I calculated the Debye temperature, Young's modulus and volume per atom of 13 crystals of three elements with LDA, using the unnamed plane-wave code, and put the results in the table below.

```
crystal,elastic Debye temperature (K),Young's modulus (GPa),volume per atom (Å³)
Si2Pb3C (I-4m2),212.57,69.7,24.98
CaMoO4 (I4_1/a),420.09,101.1,12.15
Hf4CN2 (I4/mmm),432.56,329.6,13.00
In4Bi3Sb (P-43m),151.18,41.5,35.88
LuTaO4 (Pc),399.07,193.4,11.62
Si7SnC8 (F-43m),969.98,401.6,10.76
TiInN2 (P4/mmm),589.68,291.4,10.81
Mn4Co3Pt (P4/mmm),417.52,225.5,11.51
Ga4PN3 (P-43m),548.10,216.2,12.96
Ba4I5Cl3 (Pm),159.74,33.1,34.71
Zn5CdO6 (P3m1),350.80,98.0,11.93
Na2BrCl (R-3m),270.35,40.2,22.28
Zn3CdTe4 (P-43m),211.47,59.0,28.36
```

The volume per atom ranges from 10.76 Å³ for Si7SnC8 up to 35.88 Å³ for In4Bi3Sb. The volume per atom and the Debye temperature run against each other fairly well: a larger volume per atom mostly means a lower Debye temperature, with some exceptions. I'd point to Hf4CN2 and LuTaO4 as one exception. The volume per atom is 13.00 Å³ for Hf4CN2 and 11.62 Å³ for LuTaO4, while the Debye temperature is 432.56 K for Hf4CN2 and 399.07 K for LuTaO4, so the Debye temperature of Hf4CN2 is higher despite its larger volume per atom.